The table covers 14 crystals that contain oxygen. Their c-axis lattice thermal conductivity at 300 K and volume per atom were obtained from calculations with PET-OMAD-S+D3(BJ) in UPET 0.3.1.

| crystal | structure | c-axis lattice thermal conductivity at 300 K (W/(m K)) | volume per atom (Å³) |
|---|---|---|---|
| MgZnO2 | P6_3mc | 23.07 | 11.63 |
| BaO | P6_3/mmc | 6.89 | 23.76 |
| GeO2 | rutile | 58.82 | 9.30 |
| Na2HgO2 | I4/mmm | 8.18 | 14.65 |
| SiO2 | rutile | 129.95 | 7.76 |
| BPO4 | I-4 | 43.45 | 10.41 |
| AlInO3 | R3m | 25.90 | 10.77 |
| La2SO2 | P-3m1 | 5.13 | 18.94 |
| BeO | wurtzite | 387.61 | 6.76 |
| Al2O3 | R-3c | 41.30 | 8.44 |
| LiCoO2 | R-3m | 8.49 | 7.69 |
| TiGeO4 | I-4m2 | 13.20 | 10.90 |
| ZnO | wurtzite | 48.54 | 11.60 |
| ZrO2 | P4_2/nmc | 5.91 | 10.86 |

Of all entries, the c-axis lattice thermal conductivity at 300 K is highest for BeO, at 387.61 W/(m K), and lowest for La2SO2, at 5.13 W/(m K). Across the table, the volume per atom largely falls as the c-axis lattice thermal conductivity at 300 K rises. ZnO has a higher c-axis lattice thermal conductivity at 300 K than LiCoO2, 48.54 W/(m K) against 8.49 W/(m K), but a larger volume per atom, 11.60 Å³ against 7.69 Å³. This runs against the trend.